### Formation energy and mean nearest-neighbour distance, calculated for crystals that contain niobium

This table holds calculated formation energy and mean nearest-neighbour distance for 9 crystals that contain niobium. The method was PBEsol, and the program was VASP.

| crystal | structure | formation energy (eV/atom) | mean nearest-neighbour distance (Å) |
|---|---|---|---|
| NbRe3 | Cmmm | 0.1035 | 2.678 |
| Nb4Cu3Ir | P4/mmm | −0.0930 | 2.731 |
| TiNbRe2 | C2/m | −0.2660 | 2.684 |
| Nb3W2Si3 | P6_3/mcm | −0.4951 | 2.572 |
| Hf3Nb3CN5 | P2/m | −1.4959 | 2.196 |
| Zr2HfNbN4 | I-4m2 | −1.7821 | 2.235 |
| LiNbBi2O6 | Pm | −1.8812 | 2.017 |
| K2Li8NbSbO10 | P1 | −2.1040 | 1.990 |
| KCaHfNbO6 | F-43m | −3.0148 | 2.156 |

Of all entries, NbRe3 has the highest formation energy (0.1035 eV/atom) and KCaHfNbO6 the lowest (−3.0148 eV/atom). Mean nearest-neighbour distance and formation energy tend to rise together in this table. An exception is Nb4Cu3Ir. Its mean nearest-neighbour distance, 2.731 Å, is larger than that of NbRe3, 2.678 Å, but its formation energy, −0.0930 eV/atom, is lower than the 0.1035 eV/atom of NbRe3. Mean formation energy: −2.3333 eV/atom for the 3 crystals that contain oxygen, −0.6714 eV/atom for the others.